# Summary of ionisation energy and band gap for films with (001) faces

This table holds calculated ionisation energy and band gap for 10 films with (001) faces, obtained with HSEsol in VASP 6.6.1. Structural relaxation had been done separately, with PBEsol.

```
crystal        crystal structure                     film  ionisation energy (eV)  band gap (eV)
SnTe(001)              rock salt                   12.6 Å                     4.2          0.582
BaH2(001)                   Pnma                   15.5 Å                     4.3          3.443
SrInP(001)                     –   9 Å, In at the surface                     5.0          0.583
SiGe(001)                   Pmma         11.1 Å, H-capped                     5.2          1.773
SnF2(001)             P2_12_12_1                   12.3 Å                     6.4          4.394
Sr3Zn2S5(001)                  –  15 Å, Zn at the surface                     7.0          0.991
PbF2(001)             P2_12_12_1                    4.0 Å                     7.5          6.157
TiO2(001)               P4_2/mnm                    5.9 Å                     7.9          4.207
LiCl(001)              rock salt                    7.6 Å                     8.0          6.997
BeO(001)                P4_2/mnm                    9.4 Å                     8.3          6.995
```

As a tendency, crystals with a higher ionisation energy also showed a larger band gap. One exception was Sr3Zn2S5(001): its ionisation energy was higher than that of BaH2(001) (7.0 eV against 4.3 eV), yet its band gap was smaller (0.991 eV against 3.443 eV). For band gap, the extremes were LiCl(001) at 6.997 eV and SnTe(001) at 0.582 eV.